Results for crystals of space group Imm2 that contain sulfur: volume per atom, effective electron mass and minimum direct gap

Scope: 14 crystals of space group Imm2 that contain sulfur. Quantities: volume per atom, effective electron mass and minimum direct gap. Method: PBEsol, run in VASP 6.6.1. Unlike the other columns, the mean atomic mass is fixed by the formula alone.

```
crystal     volume per atom (Å³)  electron mass (mₑ)  mean atomic mass (u)  minimum direct gap (eV)
Zn3SeS2                    20.24                 0.1                 56.54                      1.7
Zn5TeSeS3                  21.46                 0.1                 62.97                      1.1
Al2SeS2                    22.23                 0.4                 39.41                      1.1
Zn3TeSeS                   23.06                 0.1                 72.46                      1.0
Mg5SeS4                    23.21                 0.2                 32.87                      2.8
MgPb2SeS2                  24.08                 0.2                 96.97                      1.0
Mg2Hg3S5                   24.21                 0.1                 81.07                      0.7
Mg4CdSe4S                  25.81                 0.2                 55.76                      2.0
Cd3SeS2                    25.89                 0.1                 80.05                      0.8
MgCd4Se4S                  27.03                 0.1                 82.19                      0.8
Cd3Se2S                    27.04                 0.1                 87.87                      0.6
Cd5TeSeS3                  27.20                 0.1                 86.48                      0.4
Cd3Pb2SeS4                 29.03                 1.2                 95.88                      1.1
Hg3Pb2SeS4                 29.54                 0.3                122.34                      0.5
```

- The volume per atom and the mean atomic mass tend to rise together. Where the volume per atom is larger, the mean atomic mass is mostly higher.
- Compare MgCd4Se4S and MgPb2SeS2. The volume per atom is 27.03 Å³ for MgCd4Se4S and 24.08 Å³ for MgPb2SeS2, and the mean atomic mass is 82.19 u for MgCd4Se4S and 96.97 u for MgPb2SeS2. The crystal with the larger volume per atom thus has the lower mean atomic mass, against the tendency.
- Likewise, Mg5SeS4 and Zn3SeS2 do not follow the tendency: although the volume per atom of Mg5SeS4 (23.21 Å³) is larger than that of Zn3SeS2 (20.24 Å³), the mean atomic mass of Mg5SeS4 (32.87 u) is lower than that of Zn3SeS2 (56.54 u).